For 16 crystals that contain molybdenum, the minimum optical phonon frequency and transverse speed of sound were calculated with PET-OMat-S using UPET and are given below.

```
crystal    structure  min. optical phonon at Γ (cm⁻¹)  transverse speed of sound (km/s)
CrRu6Mo         Pmm2                            111.6                              3.48
Co7W3Mo3         R3m                             81.3                              3.07
Ta2Co9Mo        R-3m                            103.1                              3.18
RuMoGe2         P2_1                             90.2                              2.87
K2OsMoO6      P4/mmm                            114.5                              4.12
Ti3Cu7Mo3        R3m                             83.8                              2.37
TaW6Mo          R-3m                            121.5                              2.66
Ba2TiMoO6      Fm-3m                            119.5                              3.77
Ta2CrMoP4         Pm                            105.9                              3.08
MoSi2C3         Imm2                            150.3                              4.06
Hf2CrMoN4       P4mm                             82.7                              3.14
HfMoN             Pm                             76.5                              3.14
PdMoSi2       P4/mmm                            -38.2                              2.08
TaWMo2P4        Amm2                            114.1                              3.77
CrMo3CN3          Pm                            190.5                              4.64
WMoC            P3m1                            158.4                              3.30
```

In most cases, the transverse speed of sound is higher where the minimum optical phonon frequency is higher. The trend does not hold for TaW6Mo and Ta2Co9Mo. Although the minimum optical phonon frequency of TaW6Mo is higher (121.5 cm⁻¹ versus 103.1 cm⁻¹), its transverse speed of sound, 2.66 km/s, is lower than that of Ta2Co9Mo, 3.18 km/s. The minimum optical phonon frequency of TaW6Mo, 121.5 cm⁻¹, is close to that of Ba2TiMoO6, 119.5 cm⁻¹. Their transverse speeds of sound, 2.66 km/s and 3.77 km/s, are not. The 3 crystals that contain carbon have a mean transverse speed of sound of 4.00 km/s, the others one of 3.13 km/s. CrMo3CN3 has the highest transverse speed of sound in the table at 4.64 km/s, while PdMoSi2 has the lowest at 2.08 km/s. Any negative phonon frequency in the table corresponds to an imaginary mode and marks the structure as unstable in this form. Some of the crystals considered here are hypothetical, and calculations of this type cannot show whether they can be prepared.